Density and lattice parameter a across crystals of space group P-3m1 that contain tin

For 15 crystals of space group P-3m1 that contain tin, we calculated the density and lattice parameter a with LDA, using GPAW, and collect the results here. The mean atomic mass is not a calculated result but follows from the formula.

```
crystal,density (g/cm³),a (Å),mean atomic mass (u)
Si3Sn,3.70,3.9859,50.74
TiSnS4,4.16,3.4926,49.14
SiSn,4.66,4.1933,73.40
Li2SnO2,4.91,3.3231,32.92
GeSn2S3,5.25,3.9233,67.70
HfSnS4,5.56,3.5904,70.91
GeSn2Se3,6.33,4.0690,91.16
Sn3C,6.71,3.5309,92.04
GeSn2Te3,6.76,4.2986,115.47
SnPb2S3,7.19,4.0926,104.88
CuAg5Sn6,8.70,4.2432,109.60
Co2NiSn6,8.81,4.2962,98.76
InAuSn2,9.23,4.4186,137.30
ZnAu2SnO4,9.98,3.1546,80.25
AgAuSn2,10.34,4.2793,135.56
```

Broadly, a higher mean atomic mass goes with a larger lattice parameter a in this set. Compare ZnAu2SnO4 and Si3Sn: ZnAu2SnO4 has the higher mean atomic mass, 80.25 u against 50.74 u, yet its lattice parameter a of 3.1546 Å is smaller than the 3.9859 Å found for Si3Sn. Of all entries, InAuSn2 has the largest lattice parameter a, at 4.4186 Å, and ZnAu2SnO4 the smallest, at 3.1546 Å.